Calculated density of states near the Fermi level, mean nearest-neighbour distance and formation energy for crystals that contain cadmium

The table below lists 14 crystals that contain cadmium with their density of states near the Fermi level, mean nearest-neighbour distance and formation energy, all calculated with vdW-DF-cx in SIESTA.

```
crystal	DOS within 0.2 eV of the Fermi level (states/eV per atom)	mean nearest-neighbour distance (Å)	formation energy (eV/atom)
CsCdSb (P4/nmm)	0.09	3.2390	-0.522
Sr2InCdHg4 (R-3m)	0.39	3.1630	-0.500
Na2MgCd (P6_3/mmc)	0.50	3.0635	0.020
Cd2Pb (antifluorite)	0.31	3.0321	0.264
CdSnTeSe (P4/mmm)	0.21	2.9862	-0.385
ZnCd2Te3 (P-3m1)	0.43	2.9534	-0.218
CdAg5Sn2 (Pmm2)	0.25	2.9270	-0.028
ZnCdTe2 (R-3m)	0.44	2.9178	-0.200
CaLi4CdSn2 (R-3m)	0.26	2.8462	-0.424
CdAuSn2 (P-3m1)	0.35	2.8457	-0.046
SrCd2SbP (P3m1)	0.03	2.8354	-0.552
LiMgCd (half-Heusler)	0.49	2.7665	0.133
CdPbS2 (Cm)	0.08	2.6936	-0.631
Mg2CdSn2S5 (I4/mmm)	0.14	2.6676	-1.011
```

- Among these crystals, Na2MgCd has the highest density of states near the Fermi level, at 0.50 states/eV per atom, and SrCd2SbP the lowest density of states near the Fermi level, at 0.03 states/eV per atom.
- There is a general tendency for the density of states near the Fermi level to be higher in crystals whose formation energy is higher.
- An exception appears with Cd2Pb and ZnCdTe2. The density of states near the Fermi level of Cd2Pb is lower (0.31 states/eV per atom, against 0.44 states/eV per atom for ZnCdTe2), even though Cd2Pb has the higher formation energy (0.264 eV/atom, against -0.200 eV/atom).

We should keep in mind that these results do not show whether each crystal can be made. Some are known only from calculations.